### Computed volume per atom, density and formation energy for crystals that contain hafnium

Here are the volume per atom, density and formation energy I calculated for 13 crystals that contain hafnium, using PET-MAD-S 1.6 as implemented in UPET 0.3.1. I included the mean atomic mass, though it comes from the formula alone and not from the calculations.

| crystal | structure | volume per atom (Å³) | density (g/cm³) | mean atomic mass (u) | formation energy (eV/atom) |
|---|---|---|---|---|---|
| HfTa3N4 | C2/m | 11.03 | 14.630 | 97 | -1.187 |
| Hf4CN2 | I-4m2 | 13.51 | 13.237 | 108 | -1.484 |
| Zr3Hf3CN5 | P31m | 11.93 | 10.337 | 74 | -1.793 |
| Hf2Ti2CN3 | Cm | 10.82 | 9.722 | 63 | -1.769 |
| HfTiCN | R3m | 10.99 | 9.537 | 63 | -1.574 |
| ZrHfC2 | Imma | 12.83 | 9.502 | 73 | -1.088 |
| HfTiNbN3 | I4mm | 10.81 | 9.253 | 60 | -1.700 |
| HfTiCu2Ge2 | Cmmm | 15.18 | 9.090 | 83 | -0.507 |
| HfTiAsC | P3m1 | 14.56 | 8.930 | 78 | -0.904 |
| HfSi | P6_3/mmc | 23.98 | 7.151 | 103 | -0.157 |
| HfSi2N4 | R3m | 10.05 | 6.859 | 42 | -1.117 |
| HfSi2N4 | Cc | 10.67 | 6.465 | 42 | -1.314 |
| Rb2CaHfSe4 | C2/m | 29.15 | 5.022 | 88 | -1.748 |

Of all the crystals in the table, Rb2CaHfSe4 has the largest volume per atom, at 29.15 Å³, while HfSi2N4 (R3m) has the smallest, at 10.05 Å³. The mean atomic mass and the volume per atom broadly go together here, so that a higher mean atomic mass usually comes with a larger volume per atom. Not every pair fits, though. HfTa3N4 has a mean atomic mass of 97 u and HfTiAsC one of 78 u, so HfTa3N4 is the one with the higher mean atomic mass, and still its volume per atom of 11.03 Å³ is smaller than the 14.56 Å³ of HfTiAsC. The mean volume per atom is 11.23 Å³ for the 8 crystals that contain nitrogen and 19.14 Å³ for all the others.